The following table gives the transverse speed of sound, longitudinal speed of sound and minimum optical phonon frequency of 10 crystals of space group R-3m, as calculated in VASP with PBEsol.

| crystal | transverse speed of sound (km/s) | longitudinal speed of sound (km/s) | min. optical phonon at Γ (cm⁻¹) |
|---|---|---|---|
| CaMgS2 | 4.0 | 6.893 | 175.1 |
| Ta2Mo3 | 2.8 | 5.427 | 154.7 |
| TaNiSi4 | 3.3 | 6.251 | 115.3 |
| Ir | 2.9 | 5.340 | 102.5 |
| Li3In2 | 2.3 | 3.834 | 98.3 |
| NiRuSi4 | 2.7 | 6.375 | 90.3 |
| AgAu3O2 | 0.9 | 2.772 | 60.5 |
| AlInCu2O4 | 2.9 | 6.072 | 48.6 |
| Bi4S3 | 1.5 | 2.881 | 26.1 |
| Sb4C3 | 2.4 | 4.101 | -334.5 |

The highest transverse speed of sound in the table belongs to CaMgS2 (4.0 km/s), and the lowest belongs to AgAu3O2 (0.9 km/s). The longitudinal speed of sound and the transverse speed of sound mostly move in the same direction. A crystal with a higher longitudinal speed of sound usually also has a higher transverse speed of sound. Compare NiRuSi4 and Ir: the longitudinal speed of sound is higher for NiRuSi4 (6.375 km/s as opposed to 5.340 km/s), yet the transverse speed of sound of NiRuSi4 is lower, at 2.7 km/s against 2.9 km/s. For reading the phonon table: a negative frequency is an imaginary one, and its presence means that this form of the structure is not stable.